## Films that contain tungsten: work function and density of states near the Fermi level

Listed here are 15 films that contain tungsten with their work function and density of states near the Fermi level, all calculated with PBEsol using GPAW 26.7.0.

| crystal | crystal structure | film | work function (eV) | DOS within 0.2 eV of the Fermi level (states/eV per atom) |
|---|---|---|---|---|
| RuWO4(100) | – | 10 Å, O at the surface | 5.57 | 0.591 |
| Ni4WMo(100) | C2/m | 15.2 Å | 5.21 | 0.912 |
| CoNiW2(110) | Pmmm | 6.4 Å | 5.20 | 1.105 |
| HfNi2Pt2W(100) | – | 8 Å, Pt at the surface | 5.18 | 0.879 |
| W2SiGe3(101) | – | 12 Å, Si at the surface | 5.06 | 0.427 |
| WMo(010) | Imma | 8.9 Å | 4.78 | 0.820 |
| W2Ge3As(101) | – | 12 Å, As at the surface | 4.78 | 0.319 |
| TaW6(10-10) | R-3 | 10.3 Å | 4.62 | 0.705 |
| W2Mo(10-10) | CdI2 type | 7.7 Å | 4.48 | 0.891 |
| AlW2Ge3(101) | – | 12 Å, Al at the surface | 4.45 | 0.564 |
| W4Mo(100) | C2/m | 12.9 Å | 4.42 | 0.715 |
| TaWMo3C5(010) | – | 14 Å, Ta at the surface | 4.40 | 0.320 |
| TiWGe(10-10) | P-62m | 12.1 Å | 4.38 | 0.779 |
| NbWSi4(010) | P2_1/m | 4.6 Å | 4.29 | 0.790 |
| Cs2WCl6(110) | – | 7 Å, Cl at the surface | 4.19 | 1.485 |

There is no evident connection here between work function and density of states near the Fermi level. The density of states near the Fermi level ranges from 0.319 states/eV per atom for W2Ge3As(101) to 1.485 states/eV per atom for Cs2WCl6(110). The 4 crystals that contain germanium have a mean density of states near the Fermi level of 0.522 states/eV per atom, against 0.838 states/eV per atom for the rest.